For 8 films that contain aluminium, the surface energy and work function were computed at the PBEsol level in GPAW and are listed here.

```
crystal	crystal structure	film	surface energy (J/m²)	work function (eV)
Al3NiRu(110)	I4mm	8.6 Å	1.8	4.67
Al4CuIr(100)	I422	12.1 Å	1.8	4.30
TiAl2N3(010)	Pmmn	6.1 Å	1.6	3.13
MgAl2Cu(001)	Cmcm	10.6 Å	1.6	4.21
Al3Cu2Ir(010)	Cmmm	12.5 Å	1.4	4.83
Al3Cu(111)	Cu3Au type	9.0 Å	0.9	4.07
Li9Al4(001)	P-1	15.4 Å	0.8	2.90
GaAl3As4(11-20)	P-3m1	7.5 Å	0.5	5.41
```

We found no clear connection between the surface energy and the work function of these crystals.